The table below lists the work function and density of states near the Fermi level of 13 films with (10-10) faces, all calculated with PBE in CP2K. The crystal structures were relaxed with PBEsol beforehand.

| crystal | crystal structure | film | work function (eV) | DOS within 0.2 eV of the Fermi level (states/eV per atom) |
|---|---|---|---|---|
| TiMoN2(10-10) | P-3m1 | 9.8 Å | 4.235 | 0.44 |
| Hf2CO(10-10) | R-3m | 5.6 Å | 4.108 | 0.46 |
| Ta2NbN3(10-10) | P-62m | 18.0 Å | 4.727 | 0.30 |
| NbN(10-10) | NiAs type | 5.1 Å | 3.389 | 0.75 |
| ZnNiSn2(10-10) | P-3m1 | 7.2 Å | 4.209 | 0.65 |
| LiC6(10-10) | P6/mmm | 14.9 Å | 5.536 | 0.26 |
| Ta4Nb2C3(10-10) | – | 8 Å, Nb at the surface | 3.103 | 0.72 |
| Re2N(10-10) | P6_3/mmc | 7.4 Å | 5.449 | 0.64 |
| HfTaC2(10-10) | R-3m | 4.6 Å | 4.285 | 0.57 |
| BaCaLi4(10-10) | – | 11 Å, Ba at the surface | 2.151 | 0.74 |
| Al3NiCu2(10-10) | – | 7 Å, Al at the surface | 4.391 | 0.40 |
| Cu5W(10-10) | P6_322 | 7.7 Å | 4.131 | 0.81 |
| TaCu(10-10) | R-3m | 4.0 Å | 4.205 | 0.91 |

There is a rough inverse trend. A higher density of states near the Fermi level usually comes with a smaller work function. Compare TaCu(10-10) and Ta4Nb2C3(10-10): TaCu(10-10) has a density of states near the Fermi level of 0.91 states/eV per atom and Ta4Nb2C3(10-10) one of 0.72 states/eV per atom, so TaCu(10-10) has the higher density of states near the Fermi level. Its work function is larger, though: 4.205 eV for TaCu(10-10), 3.103 eV for Ta4Nb2C3(10-10). LiC6(10-10) has the largest work function in the table at 5.536 eV, and BaCaLi4(10-10) the smallest at 2.151 eV.